## Calculated density of states near the Fermi level and maximum atomic spin moment of crystals with the cubic perovskite structure

For 8 crystals with the cubic perovskite structure, the density of states near the Fermi level and maximum atomic spin moment were calculated with PBEsol, using FLEUR. The table collects the results. The crystal structures had been relaxed with r2SCAN before these calculations.

```
crystal	DOS within 0.2 eV of the Fermi level (states/eV per atom)	max. spin moment of an atom (μB)
BaFeO3	0.23	2.875
LaMnO3	0.24	3.141
LaFeO3	0.47	2.724
BiFeO3	0.52	2.638
CrPbO3	0.60	1.823
SrRuO3	0.61	0.888
BaRuO3	0.62	0.971
RuBiO3	0.75	0.648
```

- Crystals with a higher density of states near the Fermi level mostly have a smaller maximum atomic spin moment.
- Compare LaMnO3 with BaFeO3: a higher density of states near the Fermi level for LaMnO3 (0.24 states/eV per atom against 0.23 states/eV per atom) comes with a larger maximum atomic spin moment (3.141 μB against 2.875 μB).
- RuBiO3 has the highest density of states near the Fermi level in the table, 0.75 states/eV per atom, and BaFeO3 has the lowest, at 0.23 states/eV per atom.
- Among the 3 crystals that contain ruthenium, the mean density of states near the Fermi level is 0.66 states/eV per atom. The other crystals give a mean of 0.41 states/eV per atom.